# Crystals of space group Cmmm: calculated maximum zone-centre phonon frequency without LO shift, minimum optical phonon frequency and mean nearest-neighbour distance

Listed below are maximum zone-centre phonon frequency without LO shift, minimum optical phonon frequency and mean nearest-neighbour distance for 10 crystals of space group Cmmm. None of the values is measured, since all come from PET-OMat-S calculations in UPET.

```
crystal      max. phonon at Γ, no LO shift (cm⁻¹)  min. optical phonon at Γ (cm⁻¹)  mean nearest-neighbour distance (Å)
Fe7Pt                                      289.10                           -36.04                                 2.46
Fe7Co5Ni2                                  290.23                           -82.94                                 2.44
MnFe7                                      309.52                            53.49                                 2.44
NbAl2Ru3                                   328.75                           132.25                                 2.63
Al6NiRh2Ru3                                364.32                           117.85                                 2.57
PtRuS4                                     414.84                          -143.02                                 2.35
VWSi4                                      416.59                           174.50                                 2.59
BaCd3O4                                    496.93                           -47.82                                 2.32
MoSnO4                                     694.11                          -284.53                                 2.05
NbSi3C4                                    778.75                          -104.76                                 2.06
```

Across the table, the minimum optical phonon frequency is highest for VWSi4 and lowest for MoSnO4. The two values are 174.50 cm⁻¹ and -284.53 cm⁻¹. Crystals with a higher minimum optical phonon frequency tend to have a larger mean nearest-neighbour distance. One exception concerns MnFe7 and Fe7Pt. Of the two, MnFe7 has the higher minimum optical phonon frequency, at 53.49 cm⁻¹ compared with -36.04 cm⁻¹. Its mean nearest-neighbour distance of 2.44 Å is nevertheless smaller than the 2.46 Å found for Fe7Pt. In the table, a negative phonon frequency denotes an imaginary frequency. Such a frequency shows that the structure is not stable in this form.